The table below collects the lattice parameter a, band gap, effective electron mass and density for 11 crystals of space group P3m1 that contain selenium, computed with r2SCAN in the unnamed plane-wave code.

```
crystal      a (Å)  band gap (eV)  electron mass (mₑ)  density (g/cm³)
MgZnSe2       4.10            2.2                0.16             4.19
NaLiSe2       4.44            0.7                0.31             3.46
Sr3SiSe       4.96            0.9                0.45             3.55
Cd2Hg2SeS3    4.22            0.4                0.05             6.26
Cd6Te3Se2S    4.46            0.6                0.10             5.50
Mg6TeSe5      4.28            2.3                0.22             3.37
Zn6TeSe5      4.05            1.0                0.13             5.34
K3NaTeSeO8    5.95            3.6                0.66             3.39
Mg2Pb2TeSe3   4.45            1.7                0.65             5.03
Sr3SnSe       5.17            0.8                0.23             3.92
Zn3CdSeS3     3.93            1.9                0.17             4.62
```

There's a trend here: go to a larger effective electron mass and the density tends to be lower. One exception is Mg2Pb2TeSe3 against Mg6TeSe5: Mg2Pb2TeSe3 has the larger effective electron mass (0.65 mₑ against 0.22 mₑ), yet its density is higher, 5.03 g/cm³ against 3.37 g/cm³. Nothing in the table has an effective electron mass above that of K3NaTeSeO8, 0.66 mₑ, or below that of Cd2Hg2SeS3, 0.05 mₑ. These are calculations, so they do not show whether every crystal here can be made. A few exist only on paper.